We compute the maximum gap near the Fermi level and substitution energy of 9 silver-doped crystals with PBEsol, using Quantum ESPRESSO 7.5, and collect the results in the table.

| crystal | crystal structure | defect | max. gap near the Fermi level (eV) | substitution energy (eV) |
|---|---|---|---|---|
| LiSiNO | Pca2_1 | Ag-doped, cell of 32 atoms | 3.48 | 3.883 |
| PbSb2Te4 | – | Ag-doped, sheet, cell of 28 atoms | 0.72 | 1.108 |
| CdAs2 | I4_122 | Ag-doped, cell of 24 atoms | 0.27 | 0.934 |
| SrMgSe2 | R-3m | Ag-doped, −1.5% biaxial strain in the (0001) plane, cell of 28 atoms | 1.96 | 4.517 |
| MgZnO2 | P3m1 | Ag-doped, +3% biaxial strain in the (0001) plane, cell of 36 atoms | 0.85 | 3.754 |
| ScZnAlO4 | R3m | Ag-doped, cell of 28 atoms | 2.11 | 4.107 |
| MgCdSn2P4 | I-4 | Ag-doped, cell of 32 atoms | 0.79 | 1.130 |
| Mg3Al2O6 | R3m | Ag-doped, cell of 44 atoms | 2.21 | 6.484 |
| CdTe | zinc blende | Ag-doped, cell of 32 atoms | 0.60 | 1.204 |

A larger maximum gap near the Fermi level tends to go with a higher substitution energy in this set. Ag-doped LiSiNO and Ag-doped SrMgSe2 run against this tendency: Ag-doped LiSiNO has the larger maximum gap near the Fermi level of the two (3.48 eV against 1.96 eV), yet its substitution energy, 3.883 eV, is lower than that of Ag-doped SrMgSe2, 4.517 eV. The defects are neutral, and their energies refer to atoms exchanged with the pure elements.